Shear modulus, mean nearest-neighbour distance, maximum atomic spin moment and elastic constant C11 of crystals that contain chromium

This table contains 11 crystals that contain chromium with their shear modulus, mean nearest-neighbour distance, maximum atomic spin moment and elastic constant C11, calculated with r2SCAN in the unnamed plane-wave code.

```
crystal	structure	shear modulus (GPa)	mean nearest-neighbour distance (Å)	max. spin moment of an atom (μB)	C11 (GPa)
Li3CrS4	P-43m	5.8	2.243	1.062	31.91
CrGaCo2	Heusler	93.8	2.457	1.654	270.26
TiCrSiC3	P3m1	44.4	1.928	1.857	339.68
CrMoC2	P4/mmm	179.0	2.114	2.089	545.36
TaCrC2	P4/mmm	202.1	2.165	2.286	570.48
CrBiO3	R32	44.6	2.082	2.469	246.78
Rb3Cr2Cl9	P6_3/mmc	7.5	2.572	2.648	28.72
KCrS2	R-3m	39.3	2.618	2.848	125.22
CsCrS2	R-3m	36.4	2.706	2.884	112.78
CrPt4	I4/m	70.8	2.757	3.221	327.88
CrPd4	I4/m	45.6	2.741	3.494	219.84
```

- The largest value of shear modulus belongs to TaCrC2 (202.1 GPa), the smallest to Li3CrS4 (5.8 GPa).
- A higher shear modulus mostly goes with a higher elastic constant C11.
- The tendency does not hold for CrGaCo2 compared with TiCrSiC3. Although CrGaCo2 has the higher shear modulus (93.8 GPa, against 44.4 GPa for TiCrSiC3), its elastic constant C11 of 270.26 GPa is lower than the 339.68 GPa of TiCrSiC3.
- For the 3 entries that contain carbon, the mean shear modulus is 141.8 GPa. It is 43.0 GPa for all other entries.